We look at 9 point defects in crystals that contain silicon. The table gives their defect formation energy, maximum shift of a host atom and outward shift of the neighbours. The values were calculated in UPET 0.3.1 with PET-MAD-S 1.6.

| crystal | crystal structure | defect | defect formation energy (eV) | max. shift of a host atom (Å) | mean outward shift of neighbours (Å) |
|---|---|---|---|---|---|
| HfTi3Si8 | C222 | Hf-on-Ti antisite (site 1 of 2), cell of 24 atoms | 0.374 | 0.07 | 0.06 |
| W2MoSi6 | Fmmm | Si vacancy (next to 1 Mo, 5 Si and 4 W), cell of 26 atoms | 1.853 | 0.14 | -0.02 |
| TiSiC2 | R3m | C vacancy (next to 3 Si and 1 Ti), −1% biaxial strain in the (0001) plane, cell of 63 atoms | 1.802 | 0.19 | 0.06 |
| WSiGe | I4mm | Ge vacancy, −1% biaxial strain in the (001) plane, cell of 26 atoms | 1.385 | 0.25 | -0.05 |
| TaSiC2 | R3m | C-on-Si antisite, cell of 28 atoms | 4.771 | 0.26 | -0.22 |
| Si7C | P-4m2 | Si-on-C antisite, cell of 32 atoms | -1.631 | 0.28 | 0.28 |
| SiC | R3m | Si-on-C antisite (site 5 of 5), cell of 40 atoms | 4.364 | 0.31 | 0.23 |
| SiGe11 | Cm | Ge vacancy (site 3 of 11), cell of 23 atoms | 3.081 | 0.40 | -0.25 |
| Pt2Si | P-62m | Si-on-Pt antisite (4-fold site), cell of 27 atoms | 3.546 | 0.76 | 0.32 |

Of all the crystals, the Si-on-Pt antisite in Pt2Si has the largest outward shift of the neighbours. It is 0.32 Å. At the other end stands the Ge vacancy in SiGe11, with -0.25 Å. The maximum shift of a host atom and the outward shift of the neighbours show no clear relation in this table.

All defects here are neutral, and the energies refer to exchange of atoms with the pure elements.